## Results for crystals of three elements, net spin moment per atom and density of states near the Fermi level

What follows is a table of net spin moment per atom and density of states near the Fermi level for 17 crystals of three elements, computed with PBEsol+SOC in VASP. Before these runs, all structures were relaxed with r2SCAN.

| crystal | structure | net moment per atom (μB) | DOS within 0.2 eV of the Fermi level (states/eV per atom) |
|---|---|---|---|
| MnCo5Pd2 | I4/mmm | 1.587 | 1.07 |
| MnCo5Ni2 | I4/mmm | 1.542 | 1.20 |
| MnRhSb | half-Heusler | 1.119 | 0.67 |
| Co2ReGe | Heusler | 0.757 | 1.66 |
| CdCoO2 | P4/nmm | 0.756 | 0.77 |
| NbCo4Mo | C2/m | 0.494 | 1.40 |
| TaAlCo2 | Heusler | 0.484 | 0.46 |
| NbCo6Mo | P4/mmm | 0.455 | 1.05 |
| BaRuO3 | cubic perovskite | 0.310 | 0.61 |
| BaNi3O4 | Cmmm | 0.250 | 0.56 |
| HfTiF6 | Fm-3m | 0.250 | 0.73 |
| HfTiCl6 | Fm-3m | 0.249 | 0.59 |
| NiCuO2 | R-3m | 0.242 | 0.55 |
| NiMoO3 | R-3 | 0.208 | 0.39 |
| TiVO4 | I-4m2 | 0.161 | 0.53 |
| La2NiO4 | I4/mmm | 0.122 | 0.24 |
| Al2CoNi | Heusler | 0.099 | 0.70 |

Mostly, the crystals with a higher density of states near the Fermi level also show a larger net spin moment per atom. Against the tendency, Al2CoNi and TaAlCo2 stand the other way round in net spin moment per atom: Al2CoNi has the higher density of states near the Fermi level (0.70 states/eV per atom vs. 0.46 states/eV per atom), but a net spin moment per atom of 0.099 μB, which is smaller than 0.484 μB. Averaged over the 3 crystals that contain manganese, the net spin moment per atom is 1.416 μB, compared with 0.345 μB for the rest. Take MnCo5Pd2 and NbCo6Mo: almost equal in density of states near the Fermi level, at 1.07 states/eV per atom and 1.05 states/eV per atom, but clearly apart in net spin moment per atom, at 1.587 μB and 0.455 μB. MnCo5Pd2 has the largest net spin moment per atom here (1.587 μB), and Al2CoNi the smallest (0.099 μB).